**Computed minimum direct gaps of crystals of space group P-3m1**

For 17 crystals of space group P-3m1, we calculated the minimum direct gaps with PBEsol, using FLEUR. The results are given below. All structures used here were relaxed beforehand with PBE. The mean atomic mass is not a calculated result but follows directly from the chemical formula.

\begin{tabular}{lrr}
\hline
crystal & mean atomic mass (u) & minimum direct gap (eV) \\
\hline
Rb2HfF6 & 51 & 7.00 \\
YScF6 & 31 & 5.75 \\
Rb2GeF6 & 40 & 5.72 \\
LaScF6 & 37 & 5.14 \\
Ca2PbCl6 & 56 & 4.05 \\
Ca2PbBr6 & 85 & 3.31 \\
Ga2O3 & 37 & 2.42 \\
CaMg2N2 & 23 & 1.97 \\
BaMg2P2 & 50 & 1.73 \\
BaMg2Sb2 & 86 & 1.40 \\
YAl2N3 & 31 & 1.38 \\
ScIn3O6 & 49 & 1.16 \\
ScGaInN3 & 45 & 1.09 \\
AlIn2N3 & 50 & 0.93 \\
ScInBN3 & 35 & 0.86 \\
MgCd2Se2S & 73 & 0.85 \\
Mg2CdN2 & 38 & 0.68 \\
\hline
\end{tabular}

Of the crystals in the table, Rb2HfF6 has the largest minimum direct gap (7.00 eV) and Mg2CdN2 the smallest minimum direct gap (0.68 eV). No systematic trend connects the mean atomic mass with the minimum direct gap in the table. Separating the 4 crystals that contain fluorine from the rest gives a mean minimum direct gap of 5.90 eV for this group and 1.68 eV for the remainder.

Such calculations leave open whether each crystal can be prepared. Some of them exist only on paper.